In this experiment the density of states near the Fermi level, mean nearest-neighbour distance and work function of 7 films with (100) faces were computed with PBEsol, and the unnamed code was used for all runs. The table collects the results.

```json
[
  {"crystal": "Sc3RuC4(100)", "crystal structure": "Immm", "film": "4.9 Å", "DOS within 0.2 eV of the Fermi level (states/eV per atom)": 0.748, "mean nearest-neighbour distance (Å)": 1.833, "work function (eV)": 3.621},
  {"crystal": "V2In(100)", "crystal structure": "I4/mmm", "film": "7.9 Å", "DOS within 0.2 eV of the Fermi level (states/eV per atom)": 1.206, "mean nearest-neighbour distance (Å)": 2.522, "work function (eV)": 3.667},
  {"crystal": "Sr2Cu3O5(100)", "crystal structure": "Cmmm", "film": "5.8 Å", "DOS within 0.2 eV of the Fermi level (states/eV per atom)": 0.395, "mean nearest-neighbour distance (Å)": 1.992, "work function (eV)": 3.961},
  {"crystal": "YGa3Pt(100)", "crystal structure": "I-4m2", "film": "4.1 Å", "DOS within 0.2 eV of the Fermi level (states/eV per atom)": 0.720, "mean nearest-neighbour distance (Å)": 2.640, "work function (eV)": 4.194},
  {"crystal": "YRu2Si2(100)", "crystal structure": "I4/mmm", "film": "6.2 Å", "DOS within 0.2 eV of the Fermi level (states/eV per atom)": 0.681, "mean nearest-neighbour distance (Å)": 2.487, "work function (eV)": 4.428},
  {"crystal": "Ga3Ir(100)", "crystal structure": "P4_2/mnm", "film": "16.2 Å", "DOS within 0.2 eV of the Fermi level (states/eV per atom)": 0.328, "mean nearest-neighbour distance (Å)": 2.439, "work function (eV)": 4.786},
  {"crystal": "NiIr2Si6(100)", "crystal structure": "I4/mmm", "film": "5.9 Å", "DOS within 0.2 eV of the Fermi level (states/eV per atom)": 0.374, "mean nearest-neighbour distance (Å)": 2.339, "work function (eV)": 4.889}
]
```

In the work function column, the top value is found for NiIr2Si6(100) and the bottom value for Sc3RuC4(100), 4.889 eV and 3.621 eV respectively. In most pairs of crystals, the one with the higher density of states near the Fermi level has the smaller work function. The tendency does not hold for V2In(100) compared with Sc3RuC4(100). With 1.206 states/eV per atom its density of states near the Fermi level is higher than the 0.748 states/eV per atom of Sc3RuC4(100), while its work function of 3.667 eV is larger than 3.621 eV.